All of the numbers in the following table come from calculations with PBE, run in SIESTA. They give the maximum shift of a host atom and defect formation energy of 8 point defects in crystals that contain titanium.

```
crystal     crystal structure                                                                 defect  max. shift of a host atom (Å)  defect formation energy (eV)
TiBe12                 I4/mmm                            Be vacancy (12-fold site), cell of 25 atoms                          0.110                         1.726
Hf3Ti2NbN6               Amm2                             Hf vacancy (site 1 of 3), cell of 23 atoms                          0.134                         4.066
TiIrO4                   Cmmm                                           Ir vacancy, cell of 23 atoms                          0.251                         3.121
TiPtSi                  I-4m2  Pt vacancy, −0.8% biaxial strain in the (001) plane, cell of 23 atoms                          0.285                         3.298
Zr2HfTiO8                 I-4                                      Zr interstitial, cell of 25 atoms                          0.286                         2.208
TiSn3O8                  Cmmm                                       H interstitial, cell of 25 atoms                          0.346                         0.025
TiS2                        –                                     S vacancy, sheet, cell of 47 atoms                          0.397                        −0.730
LiTi2O4                spinel                                      Li interstitial, cell of 29 atoms                          1.348                        −0.386
```

As a rule of thumb for this table, a larger maximum shift of a host atom mostly comes with a lower defect formation energy, even if not every pair of crystals follows it. We should not expect the rule to hold for every pair. For the Pt vacancy in TiPtSi and the Be vacancy in TiBe12, the maximum shift of a host atom values are 0.285 Å and 0.110 Å, so the Pt vacancy in TiPtSi has the larger one, but the defect formation energy values are 3.298 eV and 1.726 eV, and the defect formation energy of the Pt vacancy in TiPtSi is higher. If we sort the table by maximum shift of a host atom, the Li interstitial in LiTi2O4 comes out on top with 1.348 Å, and the Be vacancy in TiBe12 sits at the bottom with 0.110 Å. The defects considered are neutral, and each energy is given for atoms that are exchanged with the pure elements.